## Calculated values of work function and surface energy for a set of films that contain nitrogen

We ran PBEsol calculations in VASP 6.6.1 for 12 films that contain nitrogen, and the table shows the resulting work function and surface energy.

```
crystal           crystal structure    film  work function (eV)  surface energy (J/m²)
Sc2InN3(100)                 P2_1/m  16.6 Å                 5.2                    2.5
MgMnMo2N4(11-20)              P-3m1   7.1 Å                 4.1                    2.9
ScAl2In3N6(010)                C2/m   9.4 Å                 4.8                    2.2
Ti2N(001)                    rutile   6.0 Å                 3.2                    3.0
VMoN2(10-10)                  P-3m1   4.8 Å                 4.7                    2.3
GdN(001)                  rock salt  14.8 Å                 2.8                    1.0
Y2Sc2InN5(100)                 C2/m  19.1 Å                 3.4                    3.1
Ti2CN(110)                   P4/mmm  10.6 Å                 3.5                    1.7
Y2ScGaN4(010)                    Cm   4.9 Å                 3.8                    2.4
ZrHfNbN3(010)                  Imm2   8.9 Å                 2.6                    1.7
Zr2HfNbN4(11-20)              P-6m2   7.7 Å                 3.9                    2.7
VWN2(100)                      Imm2   8.4 Å                 4.5                    2.9
```

At the upper end of the work function range is Sc2InN3(100), with 5.2 eV. At the lower end is ZrHfNbN3(010), with 2.6 eV. For these crystals, surface energy and work function vary largely independently of each other. If you split the table, the 3 crystals that contain indium come to a mean work function of 4.5 eV, compared with 3.7 eV for the rest.